**Mean nearest-neighbour distance and surface energy computed for a set of films with (111) faces**

We calculated the mean nearest-neighbour distance and surface energy of 11 films with (111) faces with PET-MAD-S 1.6. The runs were done in UPET. The table below collects the results.

| crystal | crystal structure | film | mean nearest-neighbour distance (Å) | surface energy (J/m²) |
|---|---|---|---|---|
| W(111) | bcc | 7.3 Å | 2.596 | 4.05 |
| Cr(111) | bcc | 6.5 Å | 2.293 | 3.93 |
| Ta(111) | bcc | 10.5 Å | 2.722 | 2.99 |
| Nb(111) | bcc | 7.6 Å | 2.678 | 2.60 |
| InPd3(111) | Cu3Au type | 9.1 Å | 2.795 | 1.29 |
| Au(111) | bcc | 7.5 Å | 2.757 | 1.04 |
| LuIn3(111) | Cu3Au type | 5.2 Å | 3.064 | 0.84 |
| Ag2O(111) | Pn-3m | 8.3 Å | 2.059 | 0.66 |
| YSn3(111) | Cu3Au type | 10.7 Å | 3.135 | 0.45 |
| SrF2(111) | fluorite | 13.2 Å | 2.488 | 0.45 |
| PbF2(111) | fluorite | 10.4 Å | 2.487 | 0.30 |

YSn3(111) has the largest mean nearest-neighbour distance in the table, at 3.135 Å. Ag2O(111) has the smallest, at 2.059 Å. The table gives no clear link between the surface energy and the mean nearest-neighbour distance.